Each row gives one of 12 point defects in crystals that contain silicon. The columns hold the substitution energy, change in volume per atom and distance to the site's neighbours, as calculated with PET-OMat-S in UPET.

| crystal | crystal structure | defect | substitution energy (eV) | change in volume (%) | mean distance to neighbours (Å) |
|---|---|---|---|---|---|
| Al2Fe3Si3 | P-1 | Bi-doped, cell of 32 atoms | 3.947 | 4.22 | 2.698 |
| Si4Ge | R-3m | Bi-doped, cell of 30 atoms | 1.666 | 2.29 | 2.665 |
| CoSi2 | fluorite | Ge-doped, cell of 24 atoms | 0.637 | 1.13 | 2.356 |
| Zr3HfSi4S4 | I4mm | Cl-doped, cell of 24 atoms | 0.512 | 0.55 | 2.767 |
| CoNi3Si8 | Pmmm | Mn-doped, cell of 24 atoms | 0.492 | 0.11 | 2.325 |
| NbSi3C4 | P3m1 | Al-doped, cell of 32 atoms | 0.409 | 1.22 | 2.012 |
| SiGe | Cm | Ga-doped, cell of 36 atoms | 0.296 | 0.57 | 2.426 |
| Si7Sn | P3m1 | P-doped, cell of 32 atoms | 0.261 | -0.37 | 2.398 |
| SiGe7 | P3m1 | P-doped, cell of 32 atoms | 0.168 | 0.28 | 2.479 |
| CaSi2 | R-3m | As-doped, cell of 24 atoms | 0.158 | 1.12 | 2.478 |
| SiGeSn2 | R3m | Sb-doped, cell of 28 atoms | 0.058 | 0.44 | 2.771 |
| SiC | P6_3mc | N-doped, −1.6% biaxial strain in the (0001) plane, cell of 32 atoms | -1.234 | -0.34 | 1.900 |

The change in volume per atom ranges from -0.37 % for P-doped Si7Sn to 4.22 % for Bi-doped Al2Fe3Si3. A larger change in volume per atom usually goes with a higher substitution energy here. This is a tendency, not a strict rule. Compare As-doped CaSi2 with Mn-doped CoNi3Si8. The change in volume per atom of As-doped CaSi2 is larger, at 1.12 % versus 0.11 %. Its substitution energy, at 0.158 eV versus 0.492 eV, is lower all the same. Likewise, Sb-doped SiGeSn2 has a larger change in volume per atom than P-doped Si7Sn, at 0.44 % compared with -0.37 %. Its substitution energy of 0.058 eV is nevertheless lower than the 0.261 eV of P-doped Si7Sn.

The defects are neutral. Their energies are for atoms exchanged with the pure elements.